**Table of density and volume per atom for crystals with the zinc-blende structure**

This table holds calculated density and volume per atom for 6 crystals with the zinc-blende structure. I ran the calculations in the unnamed plane-wave code at the PBE level. The mean atomic mass in the table is not a calculated result. It follows from the formula.

```
crystal  density (g/cm³)  volume per atom (Å³)  mean atomic mass (u)
InW                  8.4                  29.7                149.33
NbSb                 5.7                  31.2                107.33
NbAs                 5.7                  24.6                 83.91
NbP                  4.7                  21.8                 61.94
AsF                  3.9                  19.8                 46.96
VSi                  3.1                  21.1                 39.51
```

The mean atomic mass tends to grow with the volume per atom, with some exceptions. One deviation concerns NbSb and InW: with 31.2 Å³ against 29.7 Å³, NbSb has the larger volume per atom, yet its mean atomic mass, 107.33 u, is lower than the 149.33 u of InW. In the series NbP 21.8 Å³, NbAs 24.6 Å³, NbSb 31.2 Å³, only one element changes, and the volume per atom increases at every step.